Density and volume per atom for a set of crystals of two elements: calculated values

Listed below are 11 crystals of two elements together with their density and volume per atom. Each value is the result of an r2SCAN+rVV10 calculation performed in VASP.

```
crystal             density (g/cm³)  volume per atom (Å³)
PbS (zinc blende)              5.60                 35.48
InBi (P4/nmm)                  8.81                 30.52
Se2C (Pnma)                    3.28                 28.71
Ta3Sb2 (R-3m)                 12.40                 21.06
MgTi3 (Cu3Au type)             3.92                 17.77
NbZn3 (Cu3Au type)             8.16                 14.70
BeS (zinc blende)              2.37                 14.38
CaO (rock salt)                3.38                 13.78
LaC6 (Pm-3m)                   4.81                 10.41
TiO2 (P4_2/nmc)                4.54                  9.73
CrN (rock salt)                5.99                  9.15
```

No clear relation between the volume per atom and the density can be seen in this table. The density of a crystal is its mean atomic mass divided by its volume per atom. If the mass is expressed in u and the volume in Å³, the conversion to g/cm³ requires a factor of 1.6605. The volume per atom ranges from 9.15 Å³ for CrN to 35.48 Å³ for PbS.